# Crystals of space group C2/m: band gap, density and mean nearest-neighbour distance

The table below lists the band gap, density and mean nearest-neighbour distance of 8 crystals of space group C2/m, calculated with r2SCAN+rVV10 in VASP.

| crystal | band gap (eV) | density (g/cm³) | mean nearest-neighbour distance (Å) |
|---|---|---|---|
| PtWSe2S2 | 0.000 | 8.037 | 2.443 |
| PtMoSe4 | 0.000 | 7.848 | 2.533 |
| Hg3Bi2S2Cl8 | 3.374 | 5.713 | 2.591 |
| As2Se3 | 0.762 | 5.326 | 2.490 |
| Cd3Bi2S2Cl8 | 2.994 | 4.711 | 2.604 |
| SiGe3 | 0.266 | 4.647 | 2.410 |
| Zn3Bi2S2Cl8 | 3.001 | 4.513 | 2.539 |
| MnPS4 | 0.000 | 2.879 | 2.091 |

Crystals with a larger mean nearest-neighbour distance mostly had a larger band gap as well, though not in every case. PtMoSe4 and SiGe3 went against the tendency. The mean nearest-neighbour distance was larger for PtMoSe4 (2.533 Å) than for SiGe3 (2.410 Å), while the band gap of PtMoSe4 (0.000 eV) was smaller than that of SiGe3 (0.266 eV). PtMoSe4 and Zn3Bi2S2Cl8 were close in mean nearest-neighbour distance, at 2.533 Å and 2.539 Å, yet far apart in band gap, at 0.000 eV and 3.001 eV.